## Results for crystals of three elements: band gap and effective electron mass

Calculations with LDA, performed in CP2K 2026.2, provide the band gap and effective electron mass of the 13 crystals of three elements tabulated below. The crystal structures had been relaxed with rev-vdW-DF2 beforehand. The column for mean atomic mass requires no calculation, since it is determined by the chemical formula.

```
crystal,structure,band gap (eV),mean atomic mass (u),electron mass (mₑ)
AlBN2,Pmmn,3.293,16,0.57
AlB2N3,Amm2,3.129,15,0.52
AlBN2,Pmma,2.381,16,0.53
AlB5N6,Amm2,2.243,14,0.61
Mg3GeO4,Cm,1.929,26,0.42
MgGeO2,Pm,1.849,32,0.38
MgGeO2,Cmc2_1,1.668,32,0.39
GeSnO2,Aem2,1.423,56,0.42
MgGeO2,P4/nmm,1.317,32,0.47
MnBi2S4,R-3m,0.652,86,0.22
B2SbN3,C2/m,0.570,31,0.58
InB2N3,Cmcm,0.487,30,0.43
InB2N3,Amm2,0.318,30,0.44
```

Among the entries, AlB5N6 has the largest effective electron mass, at 0.61 mₑ, and MnBi2S4 has the smallest effective electron mass, at 0.22 mₑ. In general, the mean atomic mass is lower where the effective electron mass is larger.

A counterexample is provided by MgGeO2 (P4/nmm) and Mg3GeO4. The former has the larger effective electron mass, 0.47 mₑ as opposed to 0.42 mₑ, but the higher mean atomic mass, 32 u as opposed to 26 u. Another case of this kind concerns B2SbN3 and AlB2N3. The effective electron mass of B2SbN3, at 0.58 mₑ, is larger than the 0.52 mₑ found for AlB2N3. Nevertheless, its mean atomic mass is higher, with 31 u compared with 15 u. Taken as a group, the 7 crystals that contain boron have a mean effective electron mass of 0.53 mₑ, against 0.38 mₑ for the rest of the table.